These 16 crystals of space group P3m1 are listed with their Fermi velocity, product of resistivity and mean free path and mean nearest-neighbour distance, which we calculated with PBE in Quantum ESPRESSO.

| crystal | mean Fermi velocity (×10⁵ m/s) | resistivity × mean free path (×10⁻¹⁶ Ω m²) | mean nearest-neighbour distance (Å) |
|---|---|---|---|
| TaVN2 | 2.53 | 25.044 | 1.908 |
| ZrNbCN | 4.71 | 23.064 | 2.249 |
| NbWCN | 3.82 | 21.285 | 2.202 |
| Ti2AlCu | 2.58 | 19.163 | 2.688 |
| Hf2AlCu | 3.23 | 15.992 | 2.753 |
| HfWCN | 3.52 | 15.644 | 2.223 |
| NbCrCN | 2.58 | 12.854 | 2.103 |
| AlWN2 | 2.39 | 12.047 | 1.908 |
| AlMoN2 | 2.29 | 10.720 | 1.921 |
| TaNbN | 6.23 | 10.239 | 2.172 |
| V2AlCu | 2.30 | 10.199 | 2.638 |
| TaVN | 4.57 | 10.167 | 2.072 |
| NbRuCN | 3.00 | 9.215 | 2.089 |
| FeNi2Rh | 2.18 | 7.490 | 2.525 |
| FeNi2Pt | 2.57 | 7.396 | 2.529 |
| TaMoN | 5.36 | 6.853 | 2.145 |

Plot product of resistivity and mean free path against Fermi velocity for this set and you get a scatter without an obvious trend. Compare TaVN2 and FeNi2Pt: the Fermi velocity is almost equal (2.53 ×10⁵ m/s against 2.57 ×10⁵ m/s), the product of resistivity and mean free path is not (25.044 ×10⁻¹⁶ Ω m² against 7.396 ×10⁻¹⁶ Ω m²).